The table below lists density of states near the Fermi level and maximum atomic spin moment for 11 point defects in crystals that contain phosphorus, all calculated with r2SCAN in the unnamed code. The crystal structures had been relaxed beforehand with PBEsol.

| crystal | crystal structure | defect | DOS within 0.4 eV of the Fermi level (states/eV per atom) | max. spin moment of an atom (μB) |
|---|---|---|---|---|
| Mn2PtRuP2 | Pmn2_1 | 25% Co | 0.34 | 3.4 |
| MnNiP | P-62m | Ni vacancy, cell of 26 atoms | 0.58 | 3.0 |
| Mn2CoNiP2 | P2_1/m | 12.5% Fe | 0.47 | 2.9 |
| Cr5P4I4 | P3m1 | Te-doped, cell of 26 atoms | 0.27 | 2.8 |
| MnIrB2P2 | P1 | S-doped, cell of 36 atoms | 0.27 | 2.8 |
| CsMn2P2 | I4/mmm | P vacancy, cell of 24 atoms | 0.53 | 2.7 |
| CaZnNiP2 | I-4m2 | Fe-doped, cell of 25 atoms | 0.37 | 2.2 |
| FeNiP | P-62m | Fe-on-Ni antisite, cell of 27 atoms | 0.59 | 2.1 |
| MnP | Pnma | P-on-Mn antisite, cell of 32 atoms | 0.46 | 1.9 |
| BaMn2P2 | I4/mmm | C-doped, cell of 25 atoms | 0.53 | 1.7 |
| FeP | Pnma | N interstitial, cell of 33 atoms | 0.24 | 1.0 |

For maximum atomic spin moment, the range runs from 1.0 μB for the N interstitial in FeP up to 3.4 μB for Mn2PtRuP2 with 25% Co. Knowing the maximum atomic spin moment of a crystal here tells you little about its density of states near the Fermi level. The 7 crystals that contain manganese have a mean maximum atomic spin moment of 2.6 μB, against 2.0 μB for the rest.